The table lists formation energy and effective hole mass for 15 crystals that contain mercury, calculated with PBEsol in VASP.

```
crystal       structure  formation energy (eV/atom)  hole mass (mₑ)
Mg2Hg2OF6          Pmmn                      -2.303           3.334
LiHgAs3O6            R3                      -1.160           1.473
K2Hg3Sn2S8           C2                      -0.543           0.935
Cs2HgBr4           P2_1                      -1.389           0.868
BaHgSe2            R-3m                      -1.017           0.692
MgHgSi2S6            R3                      -0.639           0.570
ZnCdHg10Te12         P1                      -0.130           0.518
Zn4HgS5             R3m                      -0.663           0.451
MgZn3Hg2S6           Cm                      -0.678           0.379
Be7HgTe8             Pm                      -0.285           0.302
MgCd3HgS5           R3m                      -0.686           0.273
ZnCd2HgS4          P3m1                      -0.530           0.242
AlInHgTe2S2          C2                      -0.458           0.239
ZnHgS2             P3m1                      -0.455           0.173
BeCd2HgTe4         Pmm2                      -0.277           0.153
```

Of all entries, Mg2Hg2OF6 has the largest effective hole mass and BeCd2HgTe4 the smallest effective hole mass, at 3.334 mₑ and 0.153 mₑ. Crystals with a higher formation energy mostly have a smaller effective hole mass. ZnCdHg10Te12 is an exception: its formation energy is higher than that of ZnCd2HgS4 (-0.130 eV/atom against -0.530 eV/atom), yet its effective hole mass is larger (0.518 mₑ against 0.242 mₑ).